Crystals of space group Ibam compared by lattice parameter c, mean nearest-neighbour distance and band gap

The 9 crystals of space group Ibam in this table are compared by lattice parameter c, mean nearest-neighbour distance and band gap. The calculations used PBEsol and were run in GPAW 26.7.0.

| crystal | c (Å) | mean nearest-neighbour distance (Å) | band gap (eV) |
|---|---|---|---|
| Na2MgSe2 | 6.319 | 2.686 | 2.1 |
| Na2ZnSe2 | 6.078 | 2.639 | 1.8 |
| Na3AlP2 | 6.006 | 2.632 | 1.4 |
| Na2CdSe2 | 6.370 | 2.742 | 1.3 |
| Na3CuO2 | 5.915 | 2.100 | 1.2 |
| K2GeAs2 | 6.549 | 2.821 | 0.8 |
| Zr | 6.138 | 2.970 | 0.0 |
| Ba2HgBi2 | 7.273 | 3.166 | 0.0 |
| Sr2HgBi2 | 7.025 | 3.106 | 0.0 |

- In most of the table, where the band gap is larger, the mean nearest-neighbour distance is smaller.
- The tendency does not hold for Na2MgSe2 and Na3CuO2. The band gap of Na2MgSe2, 2.1 eV, is larger than that of Na3CuO2, 1.2 eV, but its mean nearest-neighbour distance, 2.686 Å, is larger than the 2.100 Å of Na3CuO2.
- The 5 crystals that contain sodium have a mean band gap of 1.6 eV. For the others the mean is 0.2 eV.

As is usual for PBEsol, the calculated band gaps tend to lie below measured values.